# Computed band gap, electron affinity and ionisation energy for films with (010) faces

The table below lists 17 films with (010) faces with their band gap, electron affinity and ionisation energy, all calculated with HSE06@PBE in GPAW 26.7.0. All geometries come from an earlier relaxation with PBEsol.

| crystal | crystal structure | film | band gap (eV) | electron affinity (eV) | ionisation energy (eV) |
|---|---|---|---|---|---|
| YTaO4(010) | P2/c | 10.8 Å | 6.1 | 2.77 | 8.835 |
| ZrHfO4(010) | P2_1/c | 4.8 Å | 6.1 | 2.75 | 8.832 |
| MgZnO2(010) | Cm | 6.5 Å | 3.9 | 3.27 | 7.150 |
| Li3AlGa2O6(010) | C2/m | 4.3 Å | 3.7 | 2.95 | 6.657 |
| Al2GaInN4(010) | Cm | 6.4 Å | 2.8 | 3.70 | 6.456 |
| ZnCd2SeS2(010) | Imm2 | 18.2 Å | 2.3 | 4.11 | 6.379 |
| Mg4ZnO5(010) | Immm | 8.4 Å | 4.5 | 1.84 | 6.335 |
| Cd3Se2S(010) | Imm2 | 19.1 Å | 1.9 | 4.48 | 6.327 |
| AlGaInN3(010) | Cm | 6.5 Å | 2.3 | 3.99 | 6.325 |
| InAlN2(010) | Pmc2_1 | 17.3 Å | 2.2 | 3.88 | 6.035 |
| GaInN2(010) | Pmc2_1 | 11.7 Å | 1.4 | 4.43 | 5.863 |
| AlIn2P3(010) | Cc | 12.2 Å | 1.9 | 3.93 | 5.806 |
| Ag3SnP7(010) | P2_1/m | 16.5 Å | 0.6 | 4.84 | 5.456 |
| Ga5SbAs4(010) | Cm | 6.1 Å | 0.7 | 4.54 | 5.249 |
| AlGa2In3As3P3(010) | Cm | 18.3 Å | 1.4 | 3.78 | 5.198 |
| BaSeS(010) | Cc | 9.6 Å | 2.3 | 2.64 | 4.936 |
| GeSnN2(010) | Ima2 | 11.5 Å | 1.2 | 3.58 | 4.766 |

Averaged over the 5 entries that contain oxygen, the band gap is 4.9 eV. The remaining crystals average 1.8 eV. There is a tendency for the ionisation energy to be higher where the band gap is larger. Compare BaSeS(010) with GaInN2(010): at 2.3 eV against 1.4 eV, the band gap of BaSeS(010) is larger, while its ionisation energy of 4.936 eV is lower than the 5.863 eV of GaInN2(010).